# Volume per atom and net spin moment per atom calculated for crystals that contain chromium

We calculated the volume per atom and net spin moment per atom of 8 crystals that contain chromium with PBE+U in VASP. The results are collected in the table. Unlike the other columns, the mean atomic mass requires no calculation beyond the formula.

| crystal | mean atomic mass (u) | volume per atom (Å³) | net moment per atom (μB) |
|---|---|---|---|
| ScCrO3 (R3c) | 29 | 11.0 | 0.60 |
| SrCa3CrO6 (C2/c) | 32 | 13.5 | 0.18 |
| Cr2MoO6 (Aea2) | 33 | 12.6 | 0.67 |
| CsCrFeF6 (Imma) | 39 | 16.7 | 0.00 |
| BaCrFeO4 (Cm) | 44 | 16.1 | 0.00 |
| Mn2CrTlO6 (P2_1/c) | 46 | 12.4 | 1.10 |
| Cr2W2O9 (Fddd) | 47 | 13.7 | 0.00 |
| CrTlSiO4 (P2_13) | 50 | 18.1 | 0.43 |

Crystals with a larger volume per atom mostly have a smaller net spin moment per atom. CrTlSiO4 and Cr2W2O9 run against this tendency. The volume per atom is 18.1 Å³ for CrTlSiO4 and 13.7 Å³ for Cr2W2O9, but the net spin moment per atom of CrTlSiO4, 0.43 μB, is larger than that of Cr2W2O9, 0.00 μB.